We calculate the degree of spin polarisation near the Fermi level and maximum atomic spin moment of 8 crystals that contain nickel with LDA, using SIESTA, and collect the values in the table below. The calculations start from crystal structures relaxed with PBEsol.

| crystal | structure | degree of spin polarisation (%) | max. spin moment of an atom (μB) |
|---|---|---|---|
| Co2Ni3Pd | P3m1 | 72.20 | 1.714 |
| Mn2CoNi | P4/mmm | 34.07 | 3.138 |
| MnFe3NiPt | Pm | 15.85 | 2.471 |
| Mn2NiAuSb2 | R3m | 13.77 | 4.023 |
| CoNi2Cu | C2/m | 67.77 | 1.565 |
| Fe5Co3NiPt | P4mm | 58.72 | 2.682 |
| Fe3CoNi3 | Imm2 | 49.34 | 2.518 |
| FeNi2Ge | P4/mmm | 70.11 | 2.027 |

Where the maximum atomic spin moment is larger, the degree of spin polarisation near the Fermi level is mostly lower. An exception is Fe5Co3NiPt: its maximum atomic spin moment of 2.682 μB is larger than that of MnFe3NiPt (2.471 μB), while its degree of spin polarisation near the Fermi level of 58.72 % is higher than that of MnFe3NiPt (15.85 %).